We run MACE-MPA-0 calculations in MACE on 11 crystals that contain selenium and collect their shear modulus, maximum zone-centre phonon frequency without LO shift and mean nearest-neighbour distance in the table below.

| crystal | structure | shear modulus (GPa) | max. phonon at Γ, no LO shift (cm⁻¹) | mean nearest-neighbour distance (Å) |
|---|---|---|---|---|
| Ge3Sn2Te4Se | R3m | 13 | 171.7 | 2.896 |
| Ge4TeSeS2 | C2/m | 31 | 184.0 | 2.728 |
| Pb2SeS | Pmn2_1 | 19 | 202.8 | 2.991 |
| Hg6TeSe4S | P3m1 | 13 | 220.8 | 2.703 |
| TaNbSe5 | P2/m | 6 | 230.3 | 2.465 |
| MgZn4CdSe6 | C2 | 21 | 270.6 | 2.514 |
| Mg2SeS | R-3m | 45 | 324.4 | 2.664 |
| Nb2SeS | P-6m2 | 85 | 334.4 | 2.552 |
| MnCoSeC | Pmn2_1 | 37 | 457.5 | 2.018 |
| Lu4HfSe4O4 | C2/m | 41 | 592.3 | 2.340 |
| Mn6Zn2SeC | P4/mmm | 36 | 785.8 | 2.182 |

When the shear modulus goes up, the maximum zone-centre phonon frequency without LO shift mostly goes up with it. Ge4TeSeS2 breaks this: its shear modulus is 31 GPa against 6 GPa for TaNbSe5, so it has the higher shear modulus, yet its maximum zone-centre phonon frequency without LO shift of 184.0 cm⁻¹ is lower than the 230.3 cm⁻¹ of TaNbSe5.